## The formation energy, volume per atom and density of crystals of two elements

We calculated the formation energy, volume per atom and density of 12 crystals of two elements with PBEsol in VASP 6.6.1. The table reports the results. The mean atomic mass in the table comes from the chemical formula, not from the calculations.

| crystal | formation energy (eV/atom) | volume per atom (Å³) | density (g/cm³) | mean atomic mass (u) |
|---|---|---|---|---|
| CrB4 (Pnnm) | -0.354 | 7.213 | 4.38 | 19.0 |
| InF3 (Fm-3m) | -2.011 | 9.801 | 7.28 | 43.0 |
| Co3Cu (Cmmm) | 0.123 | 10.610 | 9.40 | 60.1 |
| ZnCo (WC type) | 0.035 | 11.617 | 8.88 | 62.2 |
| V3Cr5 (P4/mmm) | -0.091 | 11.706 | 7.32 | 51.6 |
| NbCu2 (cubic Laves) | 0.108 | 13.325 | 9.14 | 73.3 |
| AlCu (C2/m) | -0.232 | 13.638 | 5.51 | 45.3 |
| TaPd2 (Immm) | -0.487 | 15.266 | 14.28 | 131.3 |
| WP (wurtzite) | 0.071 | 15.862 | 11.24 | 107.4 |
| LiIn (CsCl type) | -0.310 | 18.784 | 5.38 | 60.9 |
| TaAs (zinc blende) | 0.587 | 23.651 | 8.98 | 127.9 |
| Si3Sn7 (R3m) | 0.106 | 29.964 | 5.07 | 91.5 |

On the whole, the crystals with the higher mean atomic mass are also those with the larger volume per atom. ZnCo and AlCu form an exception. The mean atomic mass of ZnCo (62.2 u) is higher than that of AlCu (45.3 u). Even so, the volume per atom of ZnCo (11.617 Å³) is smaller than that of AlCu (13.638 Å³).